The table below collects the calculated defect formation energy, outward shift of the neighbours and density of states near the Fermi level of 8 point defects in crystals that contain palladium, obtained with LDA in VASP.

| crystal | crystal structure | defect | defect formation energy (eV) | mean outward shift of neighbours (Å) | DOS within 0.4 eV of the Fermi level (states/eV per atom) |
|---|---|---|---|---|---|
| LaGa3Pd | I-4m2 | La vacancy, cell of 24 atoms | 4.373 | -0.02 | 0.48 |
| PdTeSe | P3m1 | Te vacancy, cell of 26 atoms | 2.005 | 0.01 | 0.48 |
| SrPd5 | P6/mmm | Pd vacancy (8-fold site), cell of 35 atoms | 1.693 | -0.05 | 0.82 |
| TiPd2PtSi4 | Pm | Si-on-Pd antisite (11-fold site), cell of 32 atoms | 1.296 | 0.00 | 0.36 |
| PdPTe | Cm | Te-on-Pd antisite, cell of 24 atoms | 1.204 | 0.27 | 0.39 |
| TiMnPd2Sb2 | R3m | Pd-on-Ti antisite, cell of 24 atoms | 1.189 | 0.13 | 0.41 |
| PdPtSi2 | Pmn2_1 | Si vacancy (site 2 of 2), cell of 31 atoms | 0.932 | 0.00 | 0.23 |
| Cu7Pd | Pmmm | Cu-on-Pd antisite, cell of 32 atoms | 0.205 | -0.03 | 0.29 |

In general, a higher density of states near the Fermi level goes together with a higher defect formation energy, though not in every case. An exception appears with the Pd-on-Ti antisite in TiMnPd2Sb2 and the Si-on-Pd antisite in TiPd2PtSi4. Although the Pd-on-Ti antisite in TiMnPd2Sb2 has the higher density of states near the Fermi level (0.41 states/eV per atom against 0.36 states/eV per atom), its defect formation energy of 1.189 eV is lower than the 1.296 eV of the Si-on-Pd antisite in TiPd2PtSi4. At the top of the range in defect formation energy stands the La vacancy in LaGa3Pd with 4.373 eV, while the Cu-on-Pd antisite in Cu7Pd, with 0.205 eV, sits at the bottom.

Only neutral defects are treated, and their energies are for atoms exchanged with the pure elements.